Data set: point defects in crystals that contain phosphorus and their maximum shift of a host atom, outward shift of the neighbours and defect formation energy

This exercise uses calculated data for 18 point defects in crystals that contain phosphorus. The table gives maximum shift of a host atom, outward shift of the neighbours and defect formation energy, obtained with PET-OMat-S+D3(BJ) in UPET.

```
crystal     crystal structure                                                                             defect  max. shift of a host atom (Å)  mean outward shift of neighbours (Å)  defect formation energy (eV)
In2AsP                   P3m1                                In vacancy (next to 1 As and 3 P), cell of 35 atoms                          0.492                                  −0.3                           3.7
GaInAsP                  P3m1                                                Ga-on-In antisite, cell of 36 atoms                          0.143                                  −0.1                          −0.3
AlIn4As3P2                R3m                         Al-on-P antisite (next to 1 Al and 3 In), cell of 30 atoms                          0.166                                   0.1                           2.9
Ga2PN                    P3m1                                    N-on-P antisite (site 2 of 3), cell of 36 atoms                          0.374                                  −0.3                          −0.8
KCd4P3                   R-3m  P vacancy (4-fold site), −3% biaxial strain in the (0001) plane, cell of 31 atoms                          0.219                                  −0.1                           1.0
Al2InBP4                 P3m1                                         Al vacancy (site 2 of 2), cell of 31 atoms                          0.294                                  −0.2                           3.8
Al2GaIn2P5                 Cm                                P vacancy (next to 2 Al and 2 Ga), cell of 29 atoms                          0.348                                  −0.1                           3.7
Al2Ga4P3N3               P3m1                                          P vacancy (site 3 of 3), cell of 35 atoms                          0.349                                  −0.2                           1.1
GaIn2P3                  P3m1                                         In vacancy (site 1 of 2), cell of 23 atoms                          0.276                                  −0.3                           4.0
GaAlP2                   P3m1                                                       Al vacancy, cell of 35 atoms                          0.234                                  −0.2                           5.1
ZnGeP2                  I-42d                                                 P-on-Ge antisite, cell of 32 atoms                          0.105                                  −0.1                           0.8
AlGa3P4                 P-43m                                                        P vacancy, cell of 31 atoms                          0.232                                  −0.2                           3.4
AlB2P3                   P3m1                                    B-on-P antisite (next to 4 B), cell of 24 atoms                          0.160                                  −0.1                           2.7
GaIn4P5                   R3m                                   Ga-on-P antisite (site 2 of 5), cell of 30 atoms                          0.165                                   0.1                           2.1
NiPS3                    C2/m                                                 P-on-Ni antisite, cell of 30 atoms                          0.058                                   0.0                           1.2
Ga3In3As5P               P3m1                                  Ga-on-In antisite (site 1 of 3), cell of 36 atoms                          0.139                                  −0.1                          −0.4
InP                  wurtzite                                                        P vacancy, cell of 35 atoms                          0.201                                  −0.2                           1.9
In2SbP                   P3m1                         Sb-on-In antisite (next to 1 P and 3 Sb), cell of 36 atoms                          0.071                                   0.1                           1.1
```

There is a general trend between the outward shift of the neighbours and the maximum shift of a host atom. It is not strict, but a larger outward shift of the neighbours mostly means a smaller maximum shift of a host atom. The P vacancy in Al2GaIn2P5 and the P vacancy in InP run against this tendency. Although the P vacancy in Al2GaIn2P5 has the larger outward shift of the neighbours (−0.1 Å, compared with −0.2 Å for the P vacancy in InP), its maximum shift of a host atom of 0.348 Å is larger than the 0.201 Å of the P vacancy in InP. Look at the column for the maximum shift of a host atom. Its largest entry, 0.492 Å, is that of the In vacancy in In2AsP. Its smallest entry, 0.058 Å, is that of the P-on-Ni antisite in NiPS3.

The defects are neutral. Their energies are for atoms exchanged with the pure elements.